### Results for films that contain lithium: ionisation energy, electron affinity and minimum direct gap

The ionisation energy, electron affinity and minimum direct gap of 7 films that contain lithium were computed with GPAW, using PBEsol+D3(BJ), and are shown in the following table. Structural relaxation was done beforehand, with PBE.

```
crystal	crystal structure	film	ionisation energy (eV)	electron affinity (eV)	minimum direct gap (eV)
LiInSe2(010)	Pna2_1	17.1 Å	6.04	4.390	1.653
Li2AlGaO4(010)	C2/m	7.2 Å	5.86	3.307	2.553
LiBC5(010)	Amm2	11.5 Å	5.05	4.761	1.136
LiCuCl2(11-20)	P3m1	5.8 Å	4.73	2.435	2.365
LiCdAs(110)	half-Heusler	8.9 Å	4.25	3.767	0.481
Li3Bi(0001)	–	8 Å, Li at the surface	3.13	2.172	0.982
NaLi2Bi(0001)	–	8 Å, Na at the surface	1.97	1.809	0.160
```

Of the crystals in the table, LiBC5(010) has the largest electron affinity (4.761 eV) and NaLi2Bi(0001) the smallest (1.809 eV). As a rule, the electron affinity is larger where the ionisation energy is higher, though the rule is not strict. The tendency does not hold for LiInSe2(010) and LiBC5(010). With 6.04 eV against 5.05 eV, LiInSe2(010) has the higher ionisation energy, but with 4.390 eV against 4.761 eV, its electron affinity is smaller.